**Calculated mean nearest-neighbour distance and minimum optical phonon frequency for crystals of space group P3m1**

Entries: 7 crystals of space group P3m1. Columns: mean nearest-neighbour distance and minimum optical phonon frequency, as calculated with LDA in VASP.

| crystal | mean nearest-neighbour distance (Å) | min. optical phonon at Γ (cm⁻¹) |
|---|---|---|
| GePb2C | 2.42 | 26.59 |
| MgZnSeS | 2.39 | 37.98 |
| SiPbP2 | 2.34 | 59.50 |
| In2CS | 2.25 | 64.31 |
| Al2GaP3 | 2.35 | 79.72 |
| Co2NiGe2 | 2.31 | 98.45 |
| LuScO3 | 2.12 | 156.41 |

The mean nearest-neighbour distance spans 2.12 Å (LuScO3) to 2.42 Å (GePb2C). The mean nearest-neighbour distance tends to fall as the minimum optical phonon frequency rises, with some exceptions. Not every pair follows this. For Al2GaP3 the minimum optical phonon frequency is 79.72 cm⁻¹, for SiPbP2 it is 59.50 cm⁻¹, yet the mean nearest-neighbour distance of Al2GaP3, at 2.35 Å, is larger than the 2.34 Å of SiPbP2.